## Sulfur-doped crystals: distance to the site's neighbours, maximum gap near the Fermi level and change in volume per atom

Below are distance to the site's neighbours, maximum gap near the Fermi level and change in volume per atom of 17 sulfur-doped crystals. All values come from PBEsol calculations in VASP.

| crystal | crystal structure | defect | mean distance to neighbours (Å) | max. gap near the Fermi level (eV) | change in volume (%) |
|---|---|---|---|---|---|
| Cs2AgSbBr6 | Fm-3m | S-doped, cell of 30 atoms | 2.4310 | 0.58 | -2.3 |
| MgCd5Te3Se3 | P3m1 | S-doped, cell of 36 atoms | 2.5256 | 0.25 | -1.9 |
| AgI | I4/mmm | S-doped, −0.8% biaxial strain in the (001) plane, cell of 32 atoms | 2.6081 | 0.25 | -1.4 |
| Ca3SbN | Pm-3m | S-doped, cell of 35 atoms | 3.3943 | 0.48 | -1.2 |
| BaCu2Se2 | I4/mmm | S-doped, cell of 25 atoms | 2.3484 | 0.28 | -1.0 |
| AlP | zinc blende | S-doped, cell of 32 atoms | 2.4345 | 1.35 | -0.6 |
| K3Li3AsP | R3m | S-doped, cell of 32 atoms | 2.3266 | 0.92 | -0.3 |
| CuCl | zinc blende | S-doped, cell of 32 atoms | 2.1470 | 0.64 | 0.0 |
| Ga2AsP | R3m | S-doped, cell of 28 atoms | 2.4405 | 1.00 | 0.2 |
| MgAg6Cl8 | Fm-3m | S-doped, cell of 30 atoms | 2.4958 | 0.96 | 0.3 |
| HfTi3O8 | C222 | S-doped, cell of 36 atoms | 2.3493 | 1.34 | 1.9 |
| Sr3V2O8 | R-3m | S-doped, cell of 52 atoms | 2.1385 | 2.99 | 2.7 |
| MgF2 | P4_2/mnm | S-doped, −1% biaxial strain in the (001) plane, cell of 24 atoms | 2.3278 | 3.67 | 3.4 |
| Sc2AlInN4 | I4/mmm | S-doped, cell of 32 atoms | 2.4094 | 0.49 | 3.7 |
| Mg2SiGeN4 | Pc | S-doped, cell of 32 atoms | 2.2793 | 3.08 | 5.2 |
| NaF | rock salt | S-doped, cell of 32 atoms | 2.5684 | 4.10 | 6.5 |
| Si3Sn3N8 | P-6 | S-doped, cell of 28 atoms | 2.1654 | 0.94 | 6.6 |

The maximum gap near the Fermi level and the change in volume per atom largely follow each other: a larger maximum gap near the Fermi level usually comes with a larger change in volume per atom. S-doped AlP departs from this. Its maximum gap near the Fermi level is larger than that of S-doped Sc2AlInN4 (1.35 eV against 0.49 eV), yet its change in volume per atom is smaller (-0.6 % against 3.7 %).